Density, mean nearest-neighbour distance and formation energy of crystals that contain titanium

Below are the density, mean nearest-neighbour distance and formation energy of 8 crystals that contain titanium. None of these numbers are measured. They come from MACE-MPA-0 calculations done in MACE. Unlike the other columns, the mean atomic mass does not depend on the calculations. It is given by the formula.

| crystal | structure | density (g/cm³) | mean nearest-neighbour distance (Å) | mean atomic mass (u) | formation energy (eV/atom) |
|---|---|---|---|---|---|
| TiB2 | I4_1/amd | 4.6 | 1.94 | 23.16 | -1.0255 |
| TiAl2Ag | P4/mmm | 5.5 | 2.79 | 52.43 | -0.2968 |
| ZrHf2TiO8 | C222 | 6.3 | 2.02 | 52.01 | -3.5328 |
| TiAl2Co3 | Pmma | 6.4 | 2.50 | 46.44 | -0.5664 |
| HfTi3VN5 | Cm | 7.5 | 2.09 | 44.31 | -1.6377 |
| Ti6AuIr | Pm-3 | 8.9 | 2.55 | 84.55 | -0.4671 |
| Hf2Ti2CN | P2 | 9.2 | 2.13 | 79.79 | -0.9457 |
| TiCoCuPt | Pmmm | 11.4 | 2.60 | 91.36 | -0.4662 |

On the whole, the formation energy rises along with the mean nearest-neighbour distance: where the mean nearest-neighbour distance is larger, the formation energy is usually higher too. An example that does not fit is ZrHf2TiO8 against TiB2: 2.02 Å against 1.94 Å in mean nearest-neighbour distance, but -3.5328 eV/atom against -1.0255 eV/atom in formation energy, so the formation energy of ZrHf2TiO8 is lower.